# Table of ionisation energy and electron affinity for films with (010) faces

The table lists the ionisation energy and electron affinity of 7 films with (010) faces. All values were calculated with PW91 in GPAW 26.7.0. The geometries used here were relaxed with another method, PBE.

| crystal | crystal structure | film | ionisation energy (eV) | electron affinity (eV) |
|---|---|---|---|---|
| Mg2TeS(010) | Cm | 10.8 Å | 5.726 | 3.5 |
| GeSn2Te2Se(010) | P2_1/m | 6.5 Å | 4.578 | 3.9 |
| AlGa2Sb2As(010) | – | 9 Å, As at the surface | 4.722 | 4.0 |
| Al2GaSbAs2(010) | – | 12 Å, Sb at the surface | 4.633 | 4.0 |
| GaInAsP(010) | Pmc2_1 | 21.5 Å | 4.869 | 4.3 |
| Sb4Te3S3(010) | C2/m | 6.1 Å | 4.496 | 4.4 |
| TaNbAsP(010) | Imm2 | 3.4 Å | 4.893 | 4.8 |

No clear tendency connects the electron affinity with the ionisation energy in these crystals. The largest value of the ionisation energy is 5.726 eV, for Mg2TeS(010). The smallest is 4.496 eV, for Sb4Te3S3(010).